Sheets that contain selenium: calculated electron affinity and energy above the bulk

Using PBE+D3(BJ) calculations run in GPAW, the electron affinity and energy above the bulk were determined for 13 sheets that contain selenium. The results are shown below.

```
crystal              form  electron affinity (eV)  energy above the bulk (J/m²)
Sb2Se3           4 layers                    4.21                          0.55
MoSe2            2 layers                    3.96                          0.58
ZrSe3        single layer                    4.92                          0.44
Bi4Se5S          2 layers                    5.08                          0.40
Re3Te2Se2Br      2 layers                    5.02                          0.42
GaIn2Se2S        2 layers                    4.66                          0.31
ZrHf2Se3S3       2 layers                    5.17                          0.43
HfSn3Se8     single layer                    5.74                          0.37
WSe2             4 layers                    3.81                          0.61
Bi4Se3S3     single layer                    5.12                          0.37
Bi4Te5Se         2 layers                    4.52                          0.44
InSe             4 layers                    4.15                          0.54
ZrHfTiSe6    single layer                    5.23                          0.48
```

Among all entries, the highest energy above the bulk is found for WSe2 and the lowest energy above the bulk for GaIn2Se2S, with values of 0.61 J/m² and 0.31 J/m² respectively. On the whole, the electron affinity runs against the energy above the bulk, with crystals of higher energy above the bulk mostly showing a smaller electron affinity. Comparing ZrHfTiSe6 with GaIn2Se2S shows a departure from the tendency: ZrHfTiSe6 has the higher energy above the bulk (0.48 J/m² versus 0.31 J/m²) but the larger electron affinity (5.23 eV versus 4.66 eV). The 4 crystals that contain sulfur have a mean energy above the bulk of 0.38 J/m², while the mean for the remaining crystals is 0.49 J/m².